Crystals of space group C2/m: maximum atomic spin moments

The table below lists the maximum atomic spin moments of 16 crystals of space group C2/m, calculated with PBEsol in VASP 6.6.1. Structural relaxation preceded the calculations and was done with PBE. The mean atomic mass is not a result of the calculations but follows directly from the formula.

\begin{tabular}{lrr}
\hline
crystal & max. spin moment of an atom (μB) & mean atomic mass (u) \\
\hline
Nb4VN5 & 0.000 & 49.26 \\
Hf2TiNbO8 & 0.492 & 52.15 \\
LaMn2Ir2As12 & 0.663 & 90.13 \\
Ni12Pd2Pt & 0.715 & 74.15 \\
Ni12PdPt2 & 0.717 & 80.06 \\
TiNbV2O8 & 1.324 & 30.89 \\
Al2Ga3Fe5 & 1.827 & 54.24 \\
Fe2Ni2Mo & 2.307 & 65.01 \\
Fe3Ni2 & 2.606 & 56.98 \\
Fe3Ni2Pt & 2.677 & 80.00 \\
FeNi6Os & 2.906 & 74.78 \\
Cr3S4 & 3.147 & 40.60 \\
FeNiO2 & 3.385 & 36.63 \\
Cr3Se4 & 3.425 & 67.41 \\
Cr3Te4 & 3.462 & 95.20 \\
Na2FeCoF6 & 3.765 & 27.47 \\
\hline
\end{tabular}

Between maximum atomic spin moment and mean atomic mass, the table shows no evident trend. Replacing one element by the next heavier member of its group raises the maximum atomic spin moment each time: Cr3S4 3.147 μB, Cr3Se4 3.425 μB, Cr3Te4 3.462 μB. A close match in maximum atomic spin moment does not mean a close match in mean atomic mass: FeNiO2 and Cr3Se4 have 3.385 μB and 3.425 μB, but 36.63 u and 67.41 u.